Calculated band gaps for 15 crystals of space group Pmn2_1 are tabulated here. Method: PBE0@PBE, program: GPAW 26.7.0. Structures were relaxed beforehand with PBEsol. The atomic mass column is taken from the formula and was not calculated.

```json
[
  {"crystal": "TaBiO4", "mean atomic mass (u)": 75.65, "band gap (eV)": 4.228},
  {"crystal": "LuTaO4", "mean atomic mass (u)": 69.99, "band gap (eV)": 6.999},
  {"crystal": "AgBiF4", "mean atomic mass (u)": 65.47, "band gap (eV)": 4.843},
  {"crystal": "HfWO5", "mean atomic mass (u)": 63.19, "band gap (eV)": 3.090},
  {"crystal": "AlInAsP", "mean atomic mass (u)": 61.92, "band gap (eV)": 2.271},
  {"crystal": "TaSbO4", "mean atomic mass (u)": 61.12, "band gap (eV)": 3.957},
  {"crystal": "YTaO4", "mean atomic mass (u)": 55.64, "band gap (eV)": 6.814},
  {"crystal": "LiSbBr2F2", "mean atomic mass (u)": 54.42, "band gap (eV)": 4.538},
  {"crystal": "AlInP2", "mean atomic mass (u)": 50.94, "band gap (eV)": 2.716},
  {"crystal": "AgAsF4", "mean atomic mass (u)": 43.13, "band gap (eV)": 4.888},
  {"crystal": "GeSnO4", "mean atomic mass (u)": 42.56, "band gap (eV)": 3.513},
  {"crystal": "GaAlP2", "mean atomic mass (u)": 39.66, "band gap (eV)": 2.890},
  {"crystal": "SnSiO4", "mean atomic mass (u)": 35.13, "band gap (eV)": 4.612},
  {"crystal": "SiGeO4", "mean atomic mass (u)": 27.45, "band gap (eV)": 5.616},
  {"crystal": "RbNaLi2O2", "mean atomic mass (u)": 25.72, "band gap (eV)": 3.829}
]
```

Knowing the band gap of a crystal here says little about its mean atomic mass. Of the entries, 3 contain phosphorus. Their band gap averages 2.626 eV, that of the others 4.744 eV. LuTaO4 has the largest band gap (6.999 eV), AlInAsP the smallest (2.271 eV). AgBiF4 (band gap 4.843 eV, mean atomic mass 65.47 u) and AgAsF4 (band gap 4.888 eV, mean atomic mass 43.13 u) match in band gap but not in mean atomic mass.